# Crystals that contain oxygen: minimum direct gaps

Calculations with PBEsol in GPAW supplied the minimum direct gaps for the 18 crystals that contain oxygen listed here. Before these calculations, the structures were relaxed with a different method, PBE. The mean atomic mass in the table is not a result of the calculations. It follows directly from the chemical formula. It should be kept in mind that such calculations say nothing about whether every one of these crystals can be synthesised. Some are known only as theoretical structures.

| crystal | structure | minimum direct gap (eV) | mean atomic mass (u) |
|---|---|---|---|
| TiSi2CO8 | P3 | 3.8 | 20 |
| SiSnCO6 | P2 | 2.6 | 28 |
| YMg2VO6 | Cc | 2.3 | 28 |
| VGaO4 | I-4m2 | 0.8 | 31 |
| MgGa2O4 | spinel | 3.1 | 33 |
| MgNb2O6 | P-42_1m | 2.6 | 34 |
| YScO3 | Pnma | 4.4 | 36 |
| HfSi2O6 | C2/c | 5.5 | 37 |
| MgZn5O6 | P3m1 | 0.9 | 37 |
| Zr3TiO8 | Amm2 | 2.9 | 37 |
| BaZrAl2O6 | P4/mmm | 2.0 | 38 |
| MgSnO3 | R-3 | 2.7 | 38 |
| GeSnO4 | Cmmm | 0.6 | 43 |
| ZrHfGe2O8 | I-4 | 4.0 | 45 |
| TaNbO5 | P2_1/m | 2.1 | 51 |
| GaIn3O6 | Cm | 1.0 | 51 |
| Ba2SrSn3O9 | P-3m1 | 0.7 | 57 |
| KYHf2O6 | P4/mmm | 3.3 | 58 |

Of all the entries, HfSi2O6 shows the largest minimum direct gap and GeSnO4 the smallest: 5.5 eV against 0.6 eV. The mean atomic mass does not appear to follow the minimum direct gap in any recognisable way here. A mean minimum direct gap of 4.3 eV is found for the 3 entries that contain hafnium, compared with 2.2 eV for the rest.